For 19 crystals of space group R3m, the table gives the minimum direct gaps as calculated with r2SCAN+rVV10 in VASP. The structures entering these calculations are those obtained earlier by relaxation with PBE. Mean atomic masses are given by the formula of each crystal and are not calculated results.

```
crystal      minimum direct gap (eV)  mean atomic mass (u)
AlIn3Sb3As                     0.211                 101.5
SnPbSeS                        0.218                 109.2
Hf2Si3Ge5                      0.384                  80.4
GaAlSb2                        0.486                  85.1
ZnHgS2                         0.501                  82.5
ZnSnO2                         0.990                  54.0
Ga3In2P5                       1.058                  59.4
GaAlAs2                        1.100                  61.6
Al4Ga3As7                      1.213                  60.1
Ca2Zn2CdO5                     1.303                  40.3
Zr2Rh2BiSb                     1.571                 119.8
Mg2BeCd2Te5                    1.814                  92.0
GaAlP2                         2.145                  39.7
Al2Ga3P5                       2.151                  41.8
Al4InAs2P3                     2.180                  46.6
CaSnO2                         2.604                  47.7
AlInO3                         2.831                  38.0
LaScSb2O6                      3.804                  52.3
SrZrO3                         4.366                  45.4
```

In most cases, where the minimum direct gap is larger, the mean atomic mass is lower. The tendency does not hold for Zr2Rh2BiSb and Hf2Si3Ge5. Although Zr2Rh2BiSb has a larger minimum direct gap (1.571 eV, compared with 0.384 eV), its mean atomic mass is higher: 119.8 u against 80.4 u.

The series GaAlP2 2.145 eV, GaAlAs2 1.100 eV, GaAlSb2 0.486 eV replaces one element by the next one down its group, and each replacement lowers the minimum direct gap. With 4.366 eV, SrZrO3 has the largest minimum direct gap of all, while the minimum direct gap of AlIn3Sb3As, 0.211 eV, is the smallest in the table.